The maximum shift of a host atom and outward shift of the neighbours of point defects in crystals that contain tungsten

LAMMPS was used to compute the maximum shift of a host atom and outward shift of the neighbours of 7 point defects in crystals that contain tungsten with EAM. The table collects the results.

<table>
<tr><th>crystal</th><th>crystal structure</th><th>defect</th><th>max. shift of a host atom (Å)</th><th>mean outward shift of neighbours (Å)</th></tr>
<tr><td>Co3W</td><td>P6_3/mmc</td><td>Co-on-W antisite, cell of 24 atoms</td><td>0.5</td><td>-0.04</td></tr>
<tr><td>TaW2</td><td>Fmmm</td><td>Ta vacancy, −1.2% biaxial strain in the (001) plane, cell of 35 atoms</td><td>0.1</td><td>-0.02</td></tr>
<tr><td>Ta3WMo3</td><td>R3m</td><td>Ta vacancy (site 3 of 3), cell of 27 atoms</td><td>0.1</td><td>-0.01</td></tr>
<tr><td>W3Mo</td><td>P2/m</td><td>Mo vacancy, cell of 31 atoms</td><td>0.1</td><td>-0.06</td></tr>
<tr><td>TiW7</td><td>P2/m</td><td>W-on-Ti antisite, cell of 32 atoms</td><td>0.0</td><td>0.00</td></tr>
<tr><td>ZrW2</td><td>cubic Laves</td><td>Zr vacancy, cell of 23 atoms</td><td>0.0</td><td>0.01</td></tr>
<tr><td>W3Mo5</td><td>C2/m</td><td>Mo-on-W antisite (next to 4 Mo and 4 W), cell of 32 atoms</td><td>0.0</td><td>0.00</td></tr>
</table>

At the top for outward shift of the neighbours stands the Zr vacancy in ZrW2, with 0.01 Å. At the bottom stands the Mo vacancy in W3Mo, with -0.06 Å. In most cases, the crystal with the larger maximum shift of a host atom has the smaller outward shift of the neighbours. The tendency does not hold for the Co-on-W antisite in Co3W and the Mo vacancy in W3Mo. With 0.5 Å against 0.1 Å, the Co-on-W antisite in Co3W has the larger maximum shift of a host atom, but with -0.04 Å against -0.06 Å, its outward shift of the neighbours is larger.